# Calculated volume per atom and density of states near the Fermi level of crystals of two elements

Here we look at 13 crystals of two elements. Their volume per atom and density of states near the Fermi level were calculated in VASP with MS-PBEl, and the table below shows the results. Only the mean atomic mass stands apart here, as it is obtained from the formula and not from the calculations.

| crystal | volume per atom (Å³) | DOS within 0.2 eV of the Fermi level (states/eV per atom) | mean atomic mass (u) |
|---|---|---|---|
| Fe3As (Pm-3n) | 12.124 | 0.582 | 61 |
| AgAu3 (Pmm2) | 17.049 | 0.305 | 175 |
| RuMo (P-3m1) | 14.639 | 1.005 | 99 |
| Si3C (R3m) | 14.837 | 0.151 | 24 |
| IrRu (P-3m1) | 13.708 | 0.928 | 147 |
| In3Au2 (P-3m1) | 22.879 | 0.360 | 148 |
| Co3As (Pm-3n) | 11.633 | 0.713 | 63 |
| Au5Sn (R32) | 17.895 | 0.264 | 184 |
| AlNi4 (I4/m) | 10.893 | 1.429 | 52 |
| HfN (NiAs type) | 11.515 | 0.253 | 96 |
| InAu3 (Pmm2) | 18.256 | 0.276 | 176 |
| Ti3N2 (R-3m) | 11.260 | 0.381 | 34 |
| AlPt4 (I4/m) | 14.714 | 1.067 | 161 |

As for the volume per atom, the two ends of the range are marked by In3Au2 with 22.879 Å³ and by AlNi4 with 10.893 Å³. As a rule, though not without exceptions, the crystals whose mean atomic mass is higher are also those whose volume per atom is larger. Not every pair follows the trend. Compare HfN and Si3C: the mean atomic mass is 96 u for HfN and 24 u for Si3C, while the volume per atom is 11.515 Å³ and 14.837 Å³, so here the volume per atom is smaller for the crystal whose mean atomic mass is higher. Averaged over the 4 crystals that contain gold, the volume per atom comes to 19.020 Å³, compared with 12.814 Å³ for the rest of the table.